Table of minimum optical phonon frequency and shear modulus for crystals of four elements

The table lists the minimum optical phonon frequency and shear modulus of 15 crystals of four elements, calculated with AM05 in SIESTA 5.4.2.

| crystal | min. optical phonon at Γ (cm⁻¹) | shear modulus (GPa) |
|---|---|---|
| Mg2ZnCdO4 (Pm) | 76.79 | 34.6 |
| Mg3HgSe2S2 (Cmm2) | 39.66 | 14.6 |
| Ba2NbAlO6 (Fm-3m) | 139.83 | 112.0 |
| CsLiCrO4 (F-43m) | −68.65 | 7.4 |
| KLaBrN (R3m) | 71.37 | 21.4 |
| KBaI2Br (P4/mmm) | −52.24 | 4.8 |
| Mg3PbSe2S2 (Cmmm) | 68.01 | 36.2 |
| Mg2TiSiO6 (Cm) | 116.27 | 61.4 |
| Rb3K3Cu2O2 (P-4m2) | 33.41 | 12.4 |
| K2TaSbO6 (Fm-3m) | 131.03 | 122.0 |
| RbMg4As2P (P4/mmm) | 34.32 | 15.1 |
| Ta2SbPS2 (Cm) | 63.30 | 40.8 |
| NaCaLaBr6 (P312) | 20.78 | 8.7 |
| Ba2TaAlO6 (Fm-3m) | 138.69 | 109.6 |
| GaCuBTe4 (I-4) | 64.70 | 19.7 |

A higher shear modulus mostly goes with a higher minimum optical phonon frequency in these crystals. The trend does not hold for Ta2SbPS2 relative to KLaBrN: shear modulus 40.8 GPa against 21.4 GPa, minimum optical phonon frequency 63.30 cm⁻¹ against 71.37 cm⁻¹. The crystal with the higher shear modulus thus has the lower minimum optical phonon frequency.

The 3 crystals that contain tantalum have a mean minimum optical phonon frequency of 111.01 cm⁻¹, the remaining ones 45.35 cm⁻¹. No crystal in the table exceeds Ba2NbAlO6 in minimum optical phonon frequency (139.83 cm⁻¹), and none falls below CsLiCrO4 (−68.65 cm⁻¹).

Imaginary phonon frequencies are listed as negative numbers. Where such a value appears, the structure is unstable in this form.